## Computed shear modulus, elastic constant C11 and transverse speed of sound for a set of crystals that contain palladium

This entry collects the shear modulus, elastic constant C11 and transverse speed of sound of 15 crystals that contain palladium. The values are results of SevenNet-l3i5 calculations performed with SevenNet. The values of mean atomic mass are taken from the formula of each crystal and were not calculated.

\begin{tabular}{lrrrrr}
\hline
crystal & structure & shear modulus (GPa) & mean atomic mass (u) & C11 (GPa) & transverse speed of sound (km/s) \\
\hline
Co3Ni2Pd5 & P3m1 & 61.1 & 82.63 & 269.7 & 2.4 \\
ZrNi4Pd & F-43m & 68.7 & 72.07 & 264.1 & 2.7 \\
MnCoPd3Pt3 & P-4m2 & 75.0 & 127.30 & 263.3 & 2.3 \\
AlGaFePd & P4mm & 56.3 & 64.74 & 262.1 & 2.6 \\
TiPd7 & Fm-3m & 58.3 & 99.10 & 234.4 & 2.3 \\
TiFeNi3Pd3 & P-4m2 & 60.4 & 74.88 & 231.6 & 2.5 \\
AlGaCoPd & P4mm & 36.5 & 65.51 & 223.4 & 2.1 \\
Fe7Pd6Pt & P4/mmm & 49.3 & 87.47 & 218.2 & 2.2 \\
AlPd7 & I4/mmm & 48.2 & 96.49 & 207.5 & 2.1 \\
Cu3Pd & Cu3Au type & 51.5 & 74.26 & 186.8 & 2.3 \\
Al7Pd3 & Im-3m & 24.3 & 50.81 & 171.7 & 2.2 \\
Zr3Al3Ag2Pd & P-62m & 27.7 & 75.20 & 149.4 & 2.0 \\
InAu2Pd & P3m1 & 17.4 & 153.79 & 95.0 & 1.1 \\
In2Pd & P4/mmm & 9.0 & 112.02 & 77.0 & 1.0 \\
LiPd & CsCl type & 19.7 & 56.68 & 66.6 & 1.7 \\
\hline
\end{tabular}

In general, a higher shear modulus is accompanied by a higher transverse speed of sound, though the relation is not strict. An exception is found in MnCoPd3Pt3 and AlGaFePd. The shear modulus of MnCoPd3Pt3 is higher (75.0 GPa against 56.3 GPa), but its transverse speed of sound, at 2.3 km/s, is lower than that of AlGaFePd, at 2.6 km/s. At the upper end of the range in transverse speed of sound stands ZrNi4Pd, with 2.7 km/s. At the lower end stands In2Pd, with 1.0 km/s. Of the crystals listed, 3 contain nickel. Their mean transverse speed of sound is 2.5 km/s, compared with 2.0 km/s for the others.